**Computed band gaps across crystals of three elements**

The table lists band gaps for 8 crystals of three elements, calculated with LDA in VASP. The crystal structures come from an earlier relaxation with PBEsol. The formula alone fixes the mean atomic mass, so no calculation enters that column.

```
crystal                    mean atomic mass (u)  band gap (eV)
TiSiO4 (Pmn2_1)                            23.3          1.589
Hf3Si4Ge7 (Cm)                             82.6          0.000
AlPO4 (P2_1)                               20.3          5.333
In4NiAg (I422)                            104.3          0.000
AlInO3 (Cm)                                38.0          2.048
YZrFe4 (F-43m)                             67.3          0.000
SrHfO3 (cubic perovskite)                  62.8          3.602
Zr2TaC2 (P6_3/mmc)                         77.5          0.000
```

Of the crystals listed, 4 contain oxygen. Their mean band gap is 3.143 eV, that of the others 0.000 eV. Across the table, mean atomic masses and band gaps mostly move in opposite directions. Exceptions exist, among them SrHfO3 and TiSiO4. The mean atomic mass of SrHfO3 is higher (62.8 u versus 23.3 u), while its band gap is larger (3.602 eV versus 1.589 eV). Measured band gaps are usually larger than those calculated with LDA.